The minimum direct gaps listed here for 6 crystals of four elements are calculated values (PBEsol+D3(BJ), GPAW). The calculations use structures relaxed previously with PBE+D3(BJ). Mean atomic masses come from the chemical formulas, not from the calculations.

| crystal | structure | mean atomic mass (u) | minimum direct gap (eV) |
|---|---|---|---|
| AlGa2B3N6 | P-6 | 23.6 | 2.584 |
| RbNaBr2O8 | R3m | 33.0 | 2.308 |
| GaB3PN3 | Pmm2 | 21.9 | 1.452 |
| Ga2In6Se5S3 | Pm | 82.5 | 0.468 |
| Sb4Te4SeS | Pm | 110.8 | 0.376 |
| AlGa4In3Te8 | P3m1 | 104.4 | 0.331 |

- Of all entries, AlGa2B3N6 reaches the largest minimum direct gap, 2.584 eV, while AlGa4In3Te8 has the smallest minimum direct gap, 0.331 eV.
- On the whole, the mean atomic mass is lower for crystals whose minimum direct gap is larger.
- Not every pair fits. Although the minimum direct gap of AlGa2B3N6 is larger than that of GaB3PN3 (2.584 eV, 1.452 eV), its mean atomic mass, 23.6 u, is higher than the 21.9 u of GaB3PN3.